Log entry: formation energy and Young's modulus of crystals of space group P1

Table of formation energy and Young's modulus for 8 crystals of space group P1. The calculations were done in MACE with MACE-MPA-0+D3(BJ).

| crystal | formation energy (eV/atom) | Young's modulus (GPa) |
|---|---|---|
| P8Se11O | -0.1108 | 23.68 |
| Mg3ZnSi4As8 | -0.2371 | 61.64 |
| Al4Ga2SbAs3P2 | -0.3776 | 95.43 |
| Al5InAs3P3 | -0.4450 | 100.20 |
| ZrHfTi6O16 | -3.3058 | 126.09 |
| YScSiGeO7 | -3.1114 | 140.43 |
| Na2ZnSnO4 | -1.8473 | 143.51 |
| AlGa2In3N6 | -0.4782 | 176.13 |

Of all crystals in the table, P8Se11O has the highest formation energy (-0.1108 eV/atom) and ZrHfTi6O16 the lowest formation energy (-3.3058 eV/atom). Formation energy and Young's modulus tend to move in opposite directions here: where the formation energy is higher, the Young's modulus is mostly lower. AlGa2In3N6 and ZrHfTi6O16 don't fit this. The formation energy of AlGa2In3N6 is higher (-0.4782 eV/atom vs. -3.3058 eV/atom), but its Young's modulus of 176.13 GPa is higher than the 126.09 GPa of ZrHfTi6O16. The 4 crystals that contain oxygen have a mean formation energy of -2.0938 eV/atom. For the others the mean is -0.3845 eV/atom.

Whether all of these crystals can be made is not something these calculations tell us, and some of them exist only on paper.